Table of volume per atom, formation energy and density of states near the Fermi level for crystals of three elements

The 14 crystals of three elements in the table are listed with their volume per atom, formation energy and density of states near the Fermi level. These were obtained from calculations with PBE in VASP.

```
crystal            volume per atom (Å³)  formation energy (eV/atom)  DOS within 0.2 eV of the Fermi level (states/eV per atom)
In2Ni3Sb2 (C2/m)                   18.5                     -0.1905                                                        0.5
BaNi2Ge2 (I4/mmm)                  20.8                     -0.4631                                                        0.6
Ga2AuPb2 (Aea2)                    24.7                     -0.0544                                                        0.5
NbMoSe4 (Cmmm)                     22.6                     -0.4370                                                        0.8
ScTiN2 (Pmmn)                      10.5                     -1.8237                                                        0.3
Zn3Ga3Pt4 (P2/m)                   16.7                     -0.5175                                                        0.4
TiIrSi2 (Pmc2_1)                   14.3                     -0.5313                                                        0.6
Ti3AlN4 (C2/m)                      9.3                     -1.5371                                                        0.4
Ti2CO (R-3m)                       10.1                     -1.8053                                                        0.4
TaNbMo2 (Cmmm)                     16.9                     -0.0821                                                        0.7
TiCuS2 (P-3m1)                     15.4                     -0.8915                                                        0.6
CoAgW2 (Pmmm)                      14.9                      0.4766                                                        0.9
ZrHf4C5 (I4/mmm)                   12.6                     -0.9935                                                        0.1
NdCoB2 (Pmn2_1)                    12.7                     -0.2742                                                        1.4
```

A higher formation energy generally goes with a higher density of states near the Fermi level. An exception: Ga2AuPb2, with a higher formation energy than NbMoSe4 (-0.0544 eV/atom against -0.4370 eV/atom), has a density of states near the Fermi level of 0.5 states/eV per atom, which is lower than the 0.8 states/eV per atom of NbMoSe4. In the table, NdCoB2 has the highest density of states near the Fermi level, at 1.4 states/eV per atom, and ZrHf4C5 has the lowest density of states near the Fermi level, at 0.1 states/eV per atom.

PBE usually gives volumes slightly larger than measured ones, and so densities slightly too low.